The following table gathers calculated mean nearest-neighbour distance, band gap and work function for 11 films that contain tellurium. The calculations were performed in the unnamed code at the PBEsol level.

| crystal | crystal structure | film | mean nearest-neighbour distance (Å) | band gap (eV) | work function (eV) |
|---|---|---|---|---|---|
| PdPtTe4(010) | P2_1/c | 10.2 Å | 2.674 | 0.000 | 4.54 |
| RuTeSe(010) | Pmn2_1 | 6.2 Å | 2.431 | 0.000 | 4.74 |
| In5AuTe3(110) | – | 12 Å, Au at the surface | 2.858 | 0.000 | 4.32 |
| NiTe(11-20) | NiAs type | 7.9 Å | 2.508 | 0.000 | 4.62 |
| CoTe2(010) | Pnnm | 9.3 Å | 2.471 | 0.000 | 4.78 |
| La4InTe3(100) | I4/mmm | 9.6 Å | 3.136 | 0.000 | 3.18 |
| TlCu2Te2(100) | I4/mmm | 7.8 Å | 2.669 | 0.000 | 4.93 |
| GeSb2Te4(10-11) | R-3m | 7.6 Å | 2.816 | 0.000 | 4.56 |
| YbTe(001) | rock salt | 6.2 Å | 3.060 | 0.000 | 3.19 |
| In4Te3(10-11) | R-3m | 11.1 Å | 2.985 | 0.000 | 4.23 |
| PtTe(10-10) | – | 7 Å, Te at the surface | 2.741 | 0.000 | 4.57 |

At 3.136 Å, the mean nearest-neighbour distance of La4InTe3(100) is the largest in the table, whereas that of RuTeSe(010), at 2.431 Å, is the smallest. A larger mean nearest-neighbour distance tends to go with a smaller work function in this table. The tendency does not hold for TlCu2Te2(100) and RuTeSe(010). Although the mean nearest-neighbour distance of TlCu2Te2(100) is larger (2.669 Å as against 2.431 Å), its work function of 4.93 eV is larger than the 4.74 eV of RuTeSe(010).